Calculated band gap and ionisation energy of films that contain silver

Here are 8 films that contain silver with their band gap and ionisation energy, all calculated with LAK in VASP 6.6.1. The structures come from an earlier relaxation with PBE, not with the method used here.

```
crystal        crystal structure                    film  band gap (eV)  ionisation energy (eV)
Li4AgCl5(100)             I4/mmm                   7.5 Å           3.72                   6.628
Ag2CO3(001)               P2_1/m                   5.0 Å           1.82                   6.079
K2TaAgS4(010)               Fddd                  10.1 Å           2.08                   5.315
InAgSe2(110)               I-42d                  10.9 Å           1.40                   5.907
NaAgCl2(110)                   –  8 Å, Ag at the surface           2.77                   6.926
Ag2O(111)                  Pn-3m                  11.1 Å           0.63                   5.251
CuAgS(010)                  Cmcm                  13.7 Å           0.73                   4.893
Ag2SO4(001)                 Fddd                  12.3 Å           1.80                   6.593
```

The band gap is largest for Li4AgCl5(100), at 3.72 eV, and smallest for Ag2O(111), at 0.63 eV. Crystals with a higher ionisation energy mostly have a larger band gap as well, though not without exception. Against this tendency, Ag2SO4(001) has a higher ionisation energy than K2TaAgS4(010) (6.593 eV against 5.315 eV) and yet a smaller band gap (1.80 eV against 2.08 eV).